# Table of elastic constant C33 and elastic constant C12 for crystals of four elements

The table contains 12 crystals of four elements together with their elastic constant C33 and elastic constant C12, which were calculated with SevenNet-0+D3(BJ) in SevenNet.

\begin{tabular}{lrr}
\hline
crystal & C33 (GPa) & C12 (GPa) \\
\hline
Ca3Ga2Cl2O5 (I4/mmm) & 85 & 122 \\
HfPtSnSe6 (P3m1) & 32 & 36 \\
CaZnCdTe3 (P3m1) & 57 & 30 \\
LaY2ScO6 (R3) & 168 & 130 \\
HfSn3SeS7 (P3m1) & 25 & 38 \\
Ba2TiPbO6 (P4/mmm) & 233 & 80 \\
RbKMnF4 (I4mm) & 73 & 19 \\
LuTlAsCl (R3m) & 50 & 26 \\
ZnCdHgTe3 (P3m1) & 65 & 35 \\
Mg2Zn5Te6S (R3m) & 76 & 37 \\
ZrCuTeO6 (P4\_2nm) & 278 & 127 \\
YScAl2O6 (P-3m1) & 301 & 135 \\
\hline
\end{tabular}

Of all the crystals in the table, YScAl2O6 had the highest elastic constant C33 (301 GPa), and HfSn3SeS7 had the lowest elastic constant C33 (25 GPa). Crystals with a higher elastic constant C33 tended to have a higher elastic constant C12 as well. An exception to this was RbKMnF4: its elastic constant C33 (73 GPa) was higher than that of HfSn3SeS7 (25 GPa), but its elastic constant C12 (19 GPa) was lower than that of HfSn3SeS7 (38 GPa).